### Calculated ionisation energy, electron affinity and band gap of films with (110) faces

Calculations with VASP 6.6.1 at the HSE06+D3(BJ) level yielded the ionisation energy, electron affinity and band gap reported below for 7 films with (110) faces. Structural relaxation preceded these calculations and was done with r2SCAN.

```
crystal       crystal structure    film  ionisation energy (eV)  electron affinity (eV)  band gap (eV)
CdO(110)            zinc blende  10.8 Å                    6.54                    5.04            1.5
LiGe2N3(110)             Cmc2_1   9.6 Å                    6.48                    2.70            3.8
RbKIBr(110)              P4/mmm  10.4 Å                    6.48                    1.41            5.1
CdSnAs2(110)              I-42d   4.3 Å                    5.66                    3.97            1.7
CdGeAs2(110)              I-42d   8.4 Å                    5.38                    4.15            1.2
InAs(110)           zinc blende  10.7 Å                    5.23                    3.95            1.3
Ca2AuN(110)                Cmcm  10.3 Å                    2.67                    2.41            0.3
```

Across the table, the band gap generally follows the ionisation energy: where the ionisation energy is higher, the band gap is usually larger too. For CdO(110) and LiGe2N3(110) the tendency does not hold. With 6.54 eV, the ionisation energy of CdO(110) is higher than the 6.48 eV of LiGe2N3(110), yet its band gap, 1.5 eV, is smaller than 3.8 eV.